### Computed surface energy and mean nearest-neighbour distance of selected films with (010) faces

This section collects surface energy and mean nearest-neighbour distance for 9 films with (010) faces. All values are my own PET-OMat-S results from UPET 0.3.1.

```
crystal        crystal structure    film  surface energy (J/m²)  mean nearest-neighbour distance (Å)
CoNi3Si4(010)             Pmc2_1  11.3 Å                  2.555                               2.2603
ZrTi3N4(010)                C2/m   6.1 Å                  2.532                               2.0119
FeMo(010)                   Cmme   4.2 Å                  2.433                               2.4543
NaY2ScS4(010)               C2/m   9.7 Å                  0.883                               2.6393
NiPtGe2(010)              P2_1/m   3.6 Å                  0.824                               2.4166
FeTe2(010)                  Pnnm   6.2 Å                  0.633                               2.5532
Na6ZnSn2(010)               C2/m   8.2 Å                  0.341                               2.9498
Ge2SnTe3(010)                 Cm   6.5 Å                  0.337                               2.7580
K2TaAgS4(010)               Fddd  10.1 Å                  0.195                               2.5429
```

Where the surface energy is higher, the mean nearest-neighbour distance tends to be smaller. The tendency does not hold for NaY2ScS4(010) and K2TaAgS4(010). Although NaY2ScS4(010) has the higher surface energy, 0.883 J/m² compared with 0.195 J/m², its mean nearest-neighbour distance of 2.6393 Å is larger than the 2.5429 Å of K2TaAgS4(010). At the top end of mean nearest-neighbour distance is Na6ZnSn2(010) with 2.9498 Å. At the bottom end is ZrTi3N4(010) with 2.0119 Å.